### Calculated substitution energy and density of states near the Fermi level for point defects in crystals that contain titanium

For 10 point defects in crystals that contain titanium the calculated substitution energy and density of states near the Fermi level are given below. The calculations used PBEsol and were run in Quantum ESPRESSO.

<table>
<tr><th>crystal</th><th>crystal structure</th><th>defect</th><th>substitution energy (eV)</th><th>DOS within 0.4 eV of the Fermi level (states/eV per atom)</th></tr>
<tr><td>TiN</td><td>rock salt</td><td>Na-doped, cell of 54 atoms</td><td>3.60</td><td>0.38</td></tr>
<tr><td>Ti3Au</td><td>Pm-3n</td><td>Li-doped, cell of 32 atoms</td><td>3.03</td><td>1.14</td></tr>
<tr><td>Ti2InN</td><td>P6_3/mmc</td><td>S-doped, cell of 32 atoms</td><td>2.00</td><td>0.54</td></tr>
<tr><td>Na2Ti2Sb2O</td><td>I4/mmm</td><td>Mg-doped, cell of 35 atoms</td><td>0.35</td><td>0.50</td></tr>
<tr><td>TiCrN2</td><td>P4/mmm</td><td>Mn-doped, cell of 32 atoms</td><td>0.30</td><td>0.47</td></tr>
<tr><td>TiSi2</td><td>Fddd</td><td>Nb-doped, cell of 36 atoms</td><td>-0.01</td><td>0.33</td></tr>
<tr><td>TiFe</td><td>CsCl type</td><td>Ru-doped, cell of 32 atoms</td><td>-0.46</td><td>0.39</td></tr>
<tr><td>HfTi3N4</td><td>R-3m</td><td>O-doped, cell of 32 atoms</td><td>-1.30</td><td>0.38</td></tr>
<tr><td>Zr2HfTiN2</td><td>Amm2</td><td>O-doped, cell of 24 atoms</td><td>-1.41</td><td>0.51</td></tr>
<tr><td>Ti8CN3</td><td>Cmmm</td><td>O-doped, cell of 24 atoms</td><td>-1.48</td><td>0.52</td></tr>
</table>

In this table I see no clear relation between substitution energy and density of states near the Fermi level. The density of states near the Fermi level is highest for Li-doped Ti3Au, with 1.14 states/eV per atom, and lowest for Nb-doped TiSi2, with 0.33 states/eV per atom.

The energies listed are for neutral defects, where atoms are exchanged with the pure elements.